### Computed maximum gap near the Fermi level, distance to the site's neighbours and change in volume per atom of point defects in crystals that contain oxygen

Calculated maximum gap near the Fermi level, distance to the site's neighbours and change in volume per atom of 8 point defects in crystals that contain oxygen are collected in the table. All values were obtained with HSE06 in the unnamed plane-wave code.

```
crystal   crystal structure                      defect  max. gap near the Fermi level (eV)  mean distance to neighbours (Å)  change in volume (%)
V2O5                   C2/c                     3.33% N                                2.03                             1.85                   1.0
Si2N2O               Cmc2_1  Cu-doped, cell of 40 atoms                                4.50                             1.86                   1.3
PbTiO3                 P4mm                       25% V                                3.32                             1.90                   0.8
TiO2               I4_1/amd                      10% Pd                                3.32                             1.97                   0.4
Ti3Pb2O8               C2/m  Sb-doped, cell of 26 atoms                                1.87                             1.98                   1.6
MnNiHO3              Cmc2_1  Au-doped, cell of 24 atoms                                3.26                             2.15                   2.8
Ca3SiO                 Imma                     12.5% S                                0.80                             2.59                   4.4
SrTiO3               I4/mcm   Y-doped, cell of 40 atoms                                3.48                             2.67                  −0.8
```

Where the maximum gap near the Fermi level is larger, the change in volume per atom is usually smaller. Cu-doped Si2N2O departs from this trend. Its maximum gap near the Fermi level is larger than that of TiO2 with 10% Pd (4.50 eV against 3.32 eV), yet its change in volume per atom is larger (1.3 % against 0.4 %).